# Elastic constant C44 and density across crystals of space group R3m

This entry covers 13 crystals of space group R3m. Their elastic constant C44 and density come from PET-OMat-S calculations run in UPET.

```
crystal     C44 (GPa)  density (g/cm³)
ZrTa2Nb2N5     151.64            10.54
MnAlSbS         16.38             3.79
Si2Ge7Sn        35.47             4.68
HfWMoC2        116.00            12.59
Fe2Pt2SnSb      23.29            10.49
SiGe3C          50.08             4.68
AlGa4P5         44.06             3.67
Au3Pd3Sn2       12.15            13.19
Zn2TeSe         19.91             5.27
TiNbMoC2        87.62             7.05
Au3Pt4          19.24            19.71
CdSnSb2          9.62             5.41
AgAuI2           4.94             6.53
```

Looking at the elastic constant C44, AgAuI2 is at the low end of the table with 4.94 GPa and ZrTa2Nb2N5 at the high end with 151.64 GPa. No clear link between the density and the elastic constant C44 shows up in these results. The 3 crystals that contain carbon have a mean elastic constant C44 of 84.57 GPa, the others one of 33.67 GPa. Although the density is almost the same for ZrTa2Nb2N5 and Fe2Pt2SnSb, at 10.54 g/cm³ and 10.49 g/cm³, the elastic constant C44 differs clearly: 151.64 GPa against 23.29 GPa.

Calculations of this type leave open whether every one of these crystals can be made, and some have only ever existed on paper.